Defect formation energy, maximum shift of a host atom and outward shift of the neighbours for oxygen vacancies in crystals that contain oxygen

Using SevenNet-0 as implemented in SevenNet 0.13.0, the defect formation energy, maximum shift of a host atom and outward shift of the neighbours were calculated for 6 oxygen vacancies in crystals that contain oxygen. The results are shown below.

| crystal | crystal structure | defect | defect formation energy (eV) | max. shift of a host atom (Å) | mean outward shift of neighbours (Å) |
|---|---|---|---|---|---|
| LaYAl2O6 | R32 | O vacancy (6-fold site), cell of 39 atoms | 7.45 | 0.286 | 0.1 |
| ZrHfSn2O8 | Pm | O vacancy (next to 2 Sn and 1 Zr), cell of 23 atoms | 3.77 | 0.290 | 0.0 |
| YNbO4 | P2/c | O vacancy (3-fold site), cell of 23 atoms | 5.96 | 0.133 | 0.1 |
| GeO2 | P3_221 | O vacancy, cell of 26 atoms | 3.60 | 0.345 | −0.3 |
| InGaZnO4 | Imma | O vacancy (next to 2 Ga, 1 In and 1 Zn), cell of 27 atoms | 4.33 | 0.885 | −0.1 |
| Ca4Sb2O | I4/mmm | O vacancy, cell of 34 atoms | 5.70 | 0.257 | 0.1 |

If we order the crystals by outward shift of the neighbours, the maximum shift of a host atom mostly falls along the list. Check the O vacancy in InGaZnO4 and the O vacancy in GeO2 for yourself. The O vacancy in InGaZnO4 has the larger outward shift of the neighbours (−0.1 Å, against −0.3 Å for the O vacancy in GeO2), yet its maximum shift of a host atom (0.885 Å) is larger than that of the O vacancy in GeO2 (0.345 Å). All defects here are neutral. Their energies refer to atoms exchanged with the pure elements.